For 12 crystals of space group P4/mmm that contain silver, the elastic constant C33, density of states near the Fermi level and product of resistivity and mean free path were calculated with PBEsol using VASP. The results are given below. The column of mean atomic mass follows from composition alone.

\begin{tabular}{lrrrr}
\hline
crystal & C33 (GPa) & mean atomic mass (u) & DOS within 0.2 eV of the Fermi level (states/eV per atom) & resistivity × mean free path (×10⁻¹⁶ Ω m²) \\
\hline
Al3NiAg2 & 135 & 59.23 & 0.228 & 14.1 \\
InAgPt2 & 243 & 153.21 & 0.249 & 19.0 \\
InCuAg2 & 135 & 98.53 & 0.288 & 8.7 \\
Cu5Ag & 170 & 70.93 & 0.295 & 7.5 \\
In4NiAg & 99 & 104.31 & 0.366 & 10.9 \\
AgPd & 197 & 107.15 & 0.436 & 9.2 \\
NiCu2Ag & 193 & 73.41 & 0.524 & 9.0 \\
Cu2AgIr & 279 & 106.80 & 0.587 & 7.7 \\
AgIr2W & 338 & 169.04 & 0.790 & 6.2 \\
Y3Zn2Ag & 101 & 84.22 & 0.951 & 17.5 \\
NiAgRu2 & 286 & 92.18 & 1.283 & 5.4 \\
NiAgIr2 & 304 & 137.75 & 1.413 & 5.3 \\
\hline
\end{tabular}

Crystals with a larger product of resistivity and mean free path tend to have a lower elastic constant C33. InAgPt2 and InCuAg2 run against this tendency: InAgPt2 has the larger product of resistivity and mean free path (19.0 ×10⁻¹⁶ Ω m² against 8.7 ×10⁻¹⁶ Ω m²), yet its elastic constant C33 is higher (243 GPa against 135 GPa). The elastic constant C33 ranges from 99 GPa for In4NiAg to 338 GPa for AgIr2W. The mean elastic constant C33 is 307 GPa among the 3 crystals that contain iridium and 173 GPa among the others.